### Fermi velocity, maximum atomic spin moment and density of states near the Fermi level of crystals that contain ruthenium

For 7 crystals that contain ruthenium we have calculated the Fermi velocity, maximum atomic spin moment and density of states near the Fermi level with PBE, using GPAW 26.7.0, and the results are collected in the following table. The structures used here are not relaxed with the present method but had been relaxed earlier with PBEsol. The mean atomic mass in the table is not a result of the calculations. It follows directly from the formula.

```
crystal   structure  mean Fermi velocity (×10⁵ m/s)  max. spin moment of an atom (μB)  mean atomic mass (u)  DOS within 0.2 eV of the Fermi level (states/eV per atom)
CoRu3          Immm                             2.8                               1.0                 90.54                                                        1.4
CoRu         P4/nmm                             3.7                               1.3                 80.00                                                        1.3
CoIrRu         I4mm                             4.0                               0.9                117.41                                                        1.2
CoNiPtRu       Pmm2                             2.7                               1.1                103.44                                                        1.2
Co2NiRu        P3m1                             2.8                               1.7                 69.41                                                        1.2
Co2RhRu        P3m1                             3.6                               1.7                 80.46                                                        1.1
PtRuSiGe       P4mm                             3.3                               0.4                 99.22                                                        0.6
```

A higher mean atomic mass mostly goes together with a smaller maximum atomic spin moment in this table, although some crystals depart from this. The tendency does not hold for CoIrRu and PtRuSiGe. Here the crystal with the higher mean atomic mass, CoIrRu (117.41 u against 99.22 u), has the larger maximum atomic spin moment: 0.9 μB against 0.4 μB.